**Calculated values: change in volume per atom, substitution energy and distance to the site's neighbours of point defects in crystals that contain zinc**

Calculations with PBEsol in VASP 6.6.1 supplied the change in volume per atom, substitution energy and distance to the site's neighbours of the 10 point defects in crystals that contain zinc shown in the table.

```
crystal     crystal structure                                                               defect  change in volume (%)  substitution energy (eV)  mean distance to neighbours (Å)
Mg5Zn                    P2/m                                           Li-doped, cell of 24 atoms                 0.753                     -0.12                             3.04
Zn8Ag5                  I-43m                                           Al-doped, cell of 26 atoms                 0.309                     -0.16                             2.81
ZnCu2GeTe4              I-42m                                           Cd-doped, cell of 32 atoms                 2.691                     -0.05                             2.77
Cu2ZnSnS4               I-42m                                           Bi-doped, cell of 32 atoms                 1.362                      1.13                             2.62
Zn2TeSe                 P-4m2                                           Bi-doped, cell of 32 atoms                 0.400                      2.06                             2.62
Zn2SeS                  P-4m2  Bi-doped, −0.8% biaxial strain in the (001) plane, cell of 32 atoms                 1.886                      3.25                             2.60
Zn2BeHgTe4               Pmm2                                           Sb-doped, cell of 32 atoms                -0.380                      0.96                             2.58
ZnN2O6                   Pa-3                                           Au-doped, cell of 36 atoms                 3.051                      4.00                             2.34
MgZnAl4O8               F-43m                                           Ge-doped, cell of 28 atoms                 2.824                      5.70                             2.06
Mg5ZnO6                  C2/m                                           Al-doped, cell of 24 atoms                 1.757                      2.15                             2.00
```

Of all entries, the highest substitution energy belongs to Ge-doped MgZnAl4O8 (5.70 eV) and the lowest substitution energy to Al-doped Zn8Ag5 (-0.16 eV). In most pairs of crystals, the one whose substitution energy is higher has the smaller distance to the site's neighbours. Bi-doped Zn2TeSe has a higher substitution energy than Sb-doped Zn2BeHgTe4 (2.06 eV against 0.96 eV), yet its distance to the site's neighbours is larger, at 2.62 Å against 2.58 Å. All defects are treated as neutral. Their energies are given for exchange of atoms with the pure elements.